Using GPAW 26.7.0, the effective hole mass, effective electron mass and band gap of the 10 crystals that contain zinc collected in this table were computed with PBE. Structural relaxation had been carried out separately with r2SCAN, prior to the calculations reported here. As for the mean atomic mass, it is fixed by the formula and does not depend on the calculations.

| crystal | structure | hole mass (mₑ) | electron mass (mₑ) | mean atomic mass (u) | band gap (eV) |
|---|---|---|---|---|---|
| Zn2Cd3HgTe6 | Cm | 0.1 | 0.048 | 120 | 0.427 |
| ZnPb2Te2Se | P3m1 | 0.5 | 0.195 | 136 | 0.460 |
| MgZn2CdO4 | Pm | 0.6 | 0.175 | 41 | 0.830 |
| Zn2Cd9HgS12 | Cm | 0.3 | 0.124 | 72 | 1.071 |
| MgZn3O4 | Pm | 0.7 | 0.216 | 36 | 1.337 |
| Mg3ZnCd2Te6 | P31m | 0.3 | 0.112 | 94 | 1.339 |
| Mg3Zn2CdTe6 | P31m | 0.3 | 0.113 | 90 | 1.348 |
| Mg3Zn5Te8 | Pm | 0.3 | 0.118 | 89 | 1.507 |
| ZnS | P6_3mc | 0.4 | 0.176 | 49 | 2.163 |
| Mg3Zn2BeCd2S8 | Cmm2 | 0.6 | 0.219 | 43 | 2.401 |

Crystals with a larger effective hole mass tend to have a larger effective electron mass as well. Compared with ZnPb2Te2Se, MgZn2CdO4 has a larger effective hole mass (0.6 mₑ vs. 0.5 mₑ) and still a smaller effective electron mass (0.175 mₑ vs. 0.195 mₑ), contrary to the trend. Averaged over the 5 entries that contain tellurium, the effective electron mass is 0.117 mₑ, whereas the remaining crystals average 0.182 mₑ. Among these crystals, Mg3Zn2BeCd2S8 has the largest effective electron mass, 0.219 mₑ, and Zn2Cd3HgTe6 the smallest effective electron mass, 0.048 mₑ.